The table lists the density of states near the Fermi level and surface energy of 10 films that contain hafnium, calculated with PBE in the unnamed code.

```
crystal,crystal structure,film,DOS within 0.2 eV of the Fermi level (states/eV per atom),surface energy (J/m²)
HfMoN2(11-20),P-6m2,5.5 Å,0.3,0.96
HfTa2C3(001),Immm,19.2 Å,0.3,3.61
HfWO4(100),Pmn2_1,7.6 Å,0.3,1.29
HfC(110),rock salt,8.2 Å,0.4,3.58
ZrHfNbN3(11-20),P3m1,4.8 Å,0.5,2.47
HfNbW2C3(11-20),R3m,7.9 Å,0.5,2.88
HfWN2(11-20),P-6m2,5.9 Å,0.7,2.36
HfNi4As2(001),P4_2/mnm,7.5 Å,0.8,1.50
HfPdBi(110),I4mm,7.2 Å,1.0,0.98
HfTi3(110),P4/mmm,10.6 Å,1.9,1.54
```

Density of states near the Fermi level and surface energy show no systematic correlation here.